Computed mean nearest-neighbour distance, minimum direct gap, formation energy and density for crystals that contain selenium

Each row of the table is one of 8 crystals that contain selenium, and the columns give the mean nearest-neighbour distance, minimum direct gap, formation energy and density. These values were obtained by calculation with vdW-DF-cx in VASP.

| crystal | structure | mean nearest-neighbour distance (Å) | minimum direct gap (eV) | formation energy (eV/atom) | density (g/cm³) |
|---|---|---|---|---|---|
| GeSb2Se4 | R3m | 2.782 | 0.3 | −0.263 | 5.9 |
| InSbSe3 | R3m | 2.771 | 0.5 | −0.387 | 6.1 |
| NbAu3Se4 | P-43m | 2.550 | 0.8 | −0.228 | 7.7 |
| AlGa2InSe4 | P3m1 | 2.512 | 0.9 | −0.552 | 4.8 |
| ScAuSe2 | R-3m | 2.476 | 1.0 | −0.963 | 6.5 |
| Mo2SeS3 | P3m1 | 2.424 | 1.3 | −0.961 | 5.6 |
| NbCu3Se4 | P-43m | 2.444 | 1.7 | −0.451 | 5.7 |
| NbAg3Se4 | P-43m | 2.537 | 1.7 | −0.314 | 5.4 |

In this table, minimum direct gap and mean nearest-neighbour distance tend to pull against each other, with a larger minimum direct gap in most cases pairing with a smaller mean nearest-neighbour distance. Not every pair follows this rule. NbAg3Se4 has a larger minimum direct gap than ScAuSe2 (1.7 eV against 1.0 eV), yet its mean nearest-neighbour distance is larger: 2.537 Å against 2.476 Å. Splitting the table helps here. Crystals that contain niobium, 3 in all, average 1.4 eV in minimum direct gap, and the rest average 0.8 eV.